Here the calculated formation energy and mean nearest-neighbour distance are shown for 8 crystals with the rock-salt structure. The values come from vdW-DF-C09 calculations carried out in SIESTA 5.4.2.

| crystal | formation energy (eV/atom) | mean nearest-neighbour distance (Å) |
|---|---|---|
| SnAs | -0.1279 | 2.8917 |
| SnSb | -0.0513 | 3.0722 |
| CdO | -1.4053 | 2.3420 |
| KH | -0.3894 | 2.8031 |
| ZnO | -1.7195 | 2.1266 |
| SnS | -0.6803 | 2.8990 |
| SnP | -0.0939 | 2.7851 |
| GeS | -0.5450 | 2.7029 |

The largest mean nearest-neighbour distance in the table belongs to SnSb (3.0722 Å), and the smallest to ZnO (2.1266 Å). In this table, a higher formation energy mostly goes along with a larger mean nearest-neighbour distance. SnS and SnP are one counterexample. The formation energy of SnP (-0.0939 eV/atom) is higher than that of SnS (-0.6803 eV/atom), but the mean nearest-neighbour distance of SnP (2.7851 Å) is smaller than that of SnS (2.8990 Å).